Computed change in volume per atom and distance to the site's neighbours of point defects in crystals that contain sulfur

We calculated change in volume per atom and distance to the site's neighbours for 11 point defects in crystals that contain sulfur. The method was MS2 and the program was GPAW 26.7.0. The results are collected in the table below.

| crystal | crystal structure | defect | change in volume (%) | mean distance to neighbours (Å) |
|---|---|---|---|---|
| In2SeS2 | C2 | 25% Br | 9.2 | 3.063 |
| Zn4SeS3 | Pm | 25% In | 8.7 | 2.643 |
| SnPb3S4 | P4/mmm | 25% Bi | 6.2 | 3.054 |
| LiNbS2 | P6_3/mmc | 25% Br | 5.3 | 2.802 |
| Cd4SeS3 | P3m1 | 25% In | 4.0 | 2.598 |
| Zn4CdSe2S3 | R3m | Br-doped, cell of 30 atoms | 2.7 | 2.684 |
| TaCu3S4 | P-43m | Cd-doped, cell of 32 atoms | 2.6 | 2.581 |
| ZnS | I-4m2 | 25% P, −1% biaxial strain in the (001) plane | 1.3 | 2.314 |
| Co2CuS4 | spinel | 12.5% P | -0.1 | 2.265 |
| SnS2 | Fd-3m | 25% Cu | -5.7 | 2.404 |
| NbSnS2 | P6_3/mmc | 25% O | -8.8 | 2.206 |

Most crystals with a larger distance to the site's neighbours also have a larger change in volume per atom. This is a tendency, not a strict rule. The tendency does not hold everywhere. Take LiNbS2 with 25% Br and Zn4SeS3 with 25% In. The distance to the site's neighbours of LiNbS2 with 25% Br is 2.802 Å and that of Zn4SeS3 with 25% In is 2.643 Å, so LiNbS2 with 25% Br has the larger distance to the site's neighbours. Even so, the change in volume per atom of LiNbS2 with 25% Br is smaller than that of Zn4SeS3 with 25% In, 5.3 % compared with 8.7 %. For the distance to the site's neighbours, the two ends of the range are In2SeS2 with 25% Br and NbSnS2 with 25% O. In2SeS2 with 25% Br sits at the top with 3.063 Å, and NbSnS2 with 25% O sits at the bottom with 2.206 Å.